## Films that contain sulfur: ionisation energy, band gap and electron affinity

The ionisation energy, band gap and electron affinity given here for 15 films that contain sulfur are calculated values (r2SCAN, VASP 6.6.1). All crystal structures were relaxed beforehand with PBE.

| crystal | crystal structure | film | ionisation energy (eV) | band gap (eV) | electron affinity (eV) |
|---|---|---|---|---|---|
| ZnS(110) | zinc blende | 7.7 Å | 6.37 | 2.92 | 3.45 |
| Cd2TeS(11-20) | – | 8 Å, Te at the surface | 5.96 | 2.24 | 3.73 |
| Zn4SeS3(10-10) | – | 13 Å, Se at the surface | 5.82 | 2.19 | 3.62 |
| ScTlS2(11-20) | P6_3/mmc | 7.6 Å | 4.93 | 2.13 | 2.81 |
| Si5Te2S8(110) | – | 10 Å, Te at the surface | 6.04 | 1.88 | 4.16 |
| Zn2SeS(10-10) | P6_3mc | 10.3 Å | 5.85 | 1.84 | 4.01 |
| Pb5SeS4(11-20) | R-3m | 8.6 Å | 4.86 | 1.61 | 3.25 |
| Pb5TeS4(11-20) | R-3m | 8.6 Å | 4.86 | 1.55 | 3.30 |
| Al2SeS(100) | Pmn2_1 | 9.4 Å | 5.38 | 1.31 | 4.08 |
| Ge2TeS(010) | Cm | 4.0 Å | 5.21 | 1.23 | 3.97 |
| TiTl2As2S6(10-10) | P-3 | 11.4 Å | 5.14 | 1.22 | 3.92 |
| CuInS2(110) | I-42d | 5.9 Å | 5.35 | 1.15 | 4.19 |
| PbS(001) | rock salt | 15.0 Å | 4.54 | 1.12 | 3.42 |
| TiSnS4(110) | Imma | 7.6 Å | 6.44 | 0.84 | 5.60 |
| AuPS4(100) | I-4 | 13.1 Å | 6.04 | 0.67 | 5.36 |

Of the crystals in the table, TiSnS4(110) has the highest ionisation energy (6.44 eV) and PbS(001) the lowest ionisation energy (4.54 eV). For most pairs of crystals in the table, the one with the larger electron affinity also has the higher ionisation energy. One deviation concerns CuInS2(110) and ZnS(110): with 4.19 eV against 3.45 eV, CuInS2(110) has the larger electron affinity, yet its ionisation energy, 5.35 eV, is lower than the 6.37 eV of ZnS(110). For ZnS(110) and PbS(001), the electron affinity differs only slightly (3.45 eV against 3.42 eV), whereas the ionisation energy differs considerably (6.37 eV against 4.54 eV). Averaged over the 3 crystals that contain lead, the ionisation energy is 4.75 eV, while the other crystals give a mean of 5.71 eV.